Computed band gap and formation energy of crystals of 5 elements

Below are 10 crystals of 5 elements. Their band gap and formation energy come from PBEsol calculations carried out in VASP 6.6.1. Only the mean atomic mass is taken from the formula. The other values are calculated.

```
crystal                 mean atomic mass (u)  band gap (eV)  formation energy (eV/atom)
LiTaNbAgTe6 (Cm)                      115.43            0.0                      −0.397
Ag4SiGePb2S8 (C2)                      75.19            0.0                      −0.250
Ti2Al6Co2NiCu (Pmm2)                   41.48            0.0                      −0.378
CsKSI3Br3 (R3m)                        91.61            0.7                      −0.895
VNi2Pd3SiGe2 (Pm)                      73.44            0.0                      −0.401
CsRbIn2BrCl5 (Imm2)                    70.52            1.1                      −1.445
Al3Ga4BAs4N4 (P3m1)                    45.40            0.0                      −0.234
MgZnCdHgS4 (P3)                        66.37            1.0                      −0.730
Zr2Hf4Ni3Pt3Ge6 (Pmm2)                116.31            0.4                      −0.897
Al2In2Sb2PN (P3m1)                     71.51            0.0                      −0.051
```

Of all entries, Al2In2Sb2PN has the highest formation energy (−0.051 eV/atom) and CsRbIn2BrCl5 has the lowest (−1.445 eV/atom). Comparing any two crystals, the one with the higher formation energy usually has the smaller band gap. For MgZnCdHgS4 and Zr2Hf4Ni3Pt3Ge6, the formation energy is −0.730 eV/atom and −0.897 eV/atom, and the band gap is 1.0 eV and 0.4 eV. Here the crystal with the higher formation energy has the larger band gap, against the tendency. Averaged over the 3 crystals that contain aluminium, the formation energy is −0.221 eV/atom. For the remaining crystals the mean is −0.716 eV/atom.